**The formation energy and density of crystals that contain rhodium**

Using PBE as implemented in the unnamed code, the formation energy and density were computed for 9 crystals that contain rhodium. The table summarizes these values. The column for mean atomic mass comes from the chemical formula alone and not from the calculations.

```
crystal            formation energy (eV/atom)  mean atomic mass (u)  density (g/cm³)
TiCo3Rh3W (P-4m2)                     -0.3290                  89.7             11.5
TiAlRh (P3m1)                         -0.4615                  59.3              6.4
PtRh (P4/mmm)                         -0.0154                 149.0             16.7
RhSb3 (Im-3)                          -0.3835                 117.0              7.5
RhPb (NiAs type)                      -0.0509                 155.1             12.1
Pt3Rh5 (I4/mmm)                       -0.0143                 137.5             15.6
Fe2Ni5Rh (Pmmm)                       -0.0767                  63.5              9.1
NiPtRh2Pb8 (P422)                     -0.0354                 176.4             12.7
La7Rh3 (P6_3mc)                       -0.5322                 128.1              7.2
```

A higher formation energy usually goes together with a higher density in this table. The comparison of TiAlRh with La7Rh3 runs against this pattern. Although TiAlRh has a higher formation energy (-0.4615 eV/atom versus -0.5322 eV/atom), its density of 6.4 g/cm³ is lower than that of La7Rh3 (7.2 g/cm³).

The values of density span the interval between TiAlRh, at 6.4 g/cm³, and PtRh, at 16.7 g/cm³. Grouping the table shows a difference in density: a mean of 15.0 g/cm³ for the 3 crystals that contain platinum, and 9.0 g/cm³ for the rest.